Each of the 12 crystals of space group P2/m in the table was calculated with MACE-MPA-0 in MACE 0.3.16, and the columns give the resulting shear modulus, longitudinal speed of sound, Poisson's ratio and maximum zone-centre phonon frequency without LO shift.

```
crystal	shear modulus (GPa)	longitudinal speed of sound (km/s)	Poisson's ratio	max. phonon at Γ, no LO shift (cm⁻¹)
Cd2Sn4Se3S3	18.25	3.72	0.35	193.3
MnCoSn2	58.47	4.54	0.23	234.4
MnFe2Ni	73.41	5.27	0.26	255.5
TiTaMo2	68.03	5.33	0.36	241.1
ScInCu2O4	34.83	5.60	0.37	620.0
Y2Sc2AlInP6	34.87	5.78	0.33	327.8
YScIn2N4	79.99	6.11	0.26	512.4
Al8CoNi4Ag	71.75	6.55	0.27	360.1
NbMo3	99.77	6.63	0.35	244.9
Al6Co2RhRu3	119.07	6.89	0.24	366.6
TiAl8CoNi4	73.34	7.01	0.27	380.5
Y6ScInN8	109.58	7.15	0.22	558.5
```

Of all entries, Al6Co2RhRu3 has the highest shear modulus, 119.07 GPa, and Cd2Sn4Se3S3 the lowest, 18.25 GPa. Where the shear modulus is higher, the longitudinal speed of sound is usually higher too.

Against this tendency, MnFe2Ni combines a higher shear modulus than Y2Sc2AlInP6 (73.41 GPa against 34.87 GPa) with a longitudinal speed of sound that is lower (5.27 km/s against 5.78 km/s). Almost the same shear modulus (73.41 GPa for MnFe2Ni, 73.34 GPa for TiAl8CoNi4) goes with a clearly different longitudinal speed of sound (5.27 km/s against 7.01 km/s).